Results for crystals of the WC type: mean nearest-neighbour distance, Young's modulus and elastic constant C44

Here we summarize PET-MAD-S 1.6 calculations in UPET 0.3.1 of the mean nearest-neighbour distance, Young's modulus and elastic constant C44 for 18 crystals of the WC type.

| crystal | mean nearest-neighbour distance (Å) | Young's modulus (GPa) | C44 (GPa) |
|---|---|---|---|
| SrLa | 3.884 | 23.44 | 8.98 |
| LuMg | 3.321 | 38.29 | 17.88 |
| AuPt | 2.795 | 92.82 | 13.10 |
| AuRu | 2.786 | 108.82 | 57.63 |
| ZrTe | 2.932 | 139.68 | 85.75 |
| ZrS | 2.651 | 241.52 | 130.16 |
| CuIr | 2.631 | 244.53 | 67.98 |
| HfS | 2.603 | 255.67 | 140.03 |
| TaP | 2.529 | 273.44 | 164.90 |
| NbP | 2.545 | 276.69 | 165.83 |
| MoN | 2.182 | 297.79 | 90.00 |
| MoP | 2.455 | 332.97 | 152.49 |
| WP | 2.459 | 334.10 | 158.61 |
| WN | 2.187 | 356.19 | 91.45 |
| CrN | 2.020 | 397.46 | 115.17 |
| NbN | 2.237 | 465.50 | 197.76 |
| TaN | 2.222 | 518.97 | 205.77 |
| VN | 2.058 | 603.83 | 240.83 |

- Of all the crystals listed, VN has the highest Young's modulus (603.83 GPa) and SrLa the lowest (23.44 GPa).
- Crystals with a larger mean nearest-neighbour distance mostly have a lower Young's modulus, though the trend is not strict.
- The trend does not hold for NbN and MoN. With 2.237 Å against 2.182 Å, NbN has the larger mean nearest-neighbour distance, and still its Young's modulus, at 465.50 GPa, is higher than that of MoN, at 297.79 GPa.
- Averaged over the 6 crystals that contain nitrogen, the Young's modulus is 439.96 GPa. For the rest of the table it is 196.83 GPa.